**Crystals that contain molybdenum: quasiparticle mass enhancement and Sommerfeld coefficient**

Calculations with PBEsol+DMFT, performed in w2dynamics, yield the quasiparticle mass enhancement and Sommerfeld coefficient of the 7 crystals that contain molybdenum listed below. The structures used here are those obtained earlier by relaxation with r2SCAN. DMFT describes the paramagnet at 600 K. The mean atomic mass given in the table is not a result of the calculations but follows directly from the chemical formula.

```
crystal      structure  mass enhancement  mean atomic mass (u)  Sommerfeld coefficient γ (mJ/(K²·mol of atoms))
Ti2MoSi4Ge2       C222             1.095                 49.92                                            0.749
MoN            WC type             1.112                 54.98                                            1.514
Mo2C             P-31m             1.107                 67.97                                            1.808
AlMo3            Pm-3n             1.103                 78.71                                            1.108
MoAs2             C2/m             1.080                 81.93                                            0.893
RhMo3            Pm-3n             1.171                 97.69                                            3.753
W3Mo              Cmcm             1.024                161.87                                            1.064
```

With respect to the Sommerfeld coefficient, the extremes are RhMo3 at 3.753 mJ/(K²·mol of atoms) and Ti2MoSi4Ge2 at 0.749 mJ/(K²·mol of atoms). A larger Sommerfeld coefficient goes, as a rule, with a larger quasiparticle mass enhancement. The tendency does not hold for W3Mo and Ti2MoSi4Ge2. With a Sommerfeld coefficient of 1.064 mJ/(K²·mol of atoms), W3Mo exceeds Ti2MoSi4Ge2 (0.749 mJ/(K²·mol of atoms)), but the quasiparticle mass enhancement of W3Mo, 1.024, is smaller than that of Ti2MoSi4Ge2, 1.095.